Distance to the site's neighbours and change in volume per atom across point defects in crystals that contain sulfur

Values for distance to the site's neighbours and change in volume per atom of 9 point defects in crystals that contain sulfur come from LDA calculations run in VASP.

| crystal | crystal structure | defect | mean distance to neighbours (Å) | change in volume (%) |
|---|---|---|---|---|
| Hg8Te2Se3S3 | P3m1 | Br-doped, cell of 48 atoms | 2.9361 | 1.008 |
| Cd8Se3S5 | Pm | Bi-doped, cell of 32 atoms | 2.7867 | 1.279 |
| Sn4SeS7 | R3m | Cl-doped, cell of 24 atoms | 2.7387 | 0.206 |
| MgSnSeS | R3m | Cu-doped, cell of 28 atoms | 2.7361 | −1.414 |
| ZnHgS2 | P3m1 | 12.5% Sb | 2.6183 | 3.718 |
| Mg4Se3S | R3m | Cl-doped, cell of 32 atoms | 2.6119 | 0.178 |
| WSeS | P-3m1 | 25% P | 2.4175 | −2.787 |
| CdS | wurtzite | 25% Mn | 2.3919 | −4.154 |
| Zn2SeS | P3m1 | 12.5% P | 2.2767 | −0.014 |

Br-doped Hg8Te2Se3S3 has the largest distance to the site's neighbours (2.9361 Å), Zn2SeS with 12.5% P the smallest (2.2767 Å). A larger distance to the site's neighbours usually goes with a larger change in volume per atom. One exception is Br-doped Hg8Te2Se3S3. Its distance to the site's neighbours is larger than that of ZnHgS2 with 12.5% Sb (2.9361 Å vs 2.6183 Å), but its change in volume per atom is smaller (1.008 % vs 3.718 %). Cu-doped MgSnSeS and Cl-doped Mg4Se3S also break the trend: Cu-doped MgSnSeS has the larger distance to the site's neighbours (2.7361 Å against 2.6119 Å), yet its change in volume per atom is smaller (−1.414 % against 0.178 %). Similar distance to the site's neighbours does not mean similar change in volume per atom: ZnHgS2 with 12.5% Sb and Cl-doped Mg4Se3S have 2.6183 Å and 2.6119 Å, but 3.718 % and 0.178 %.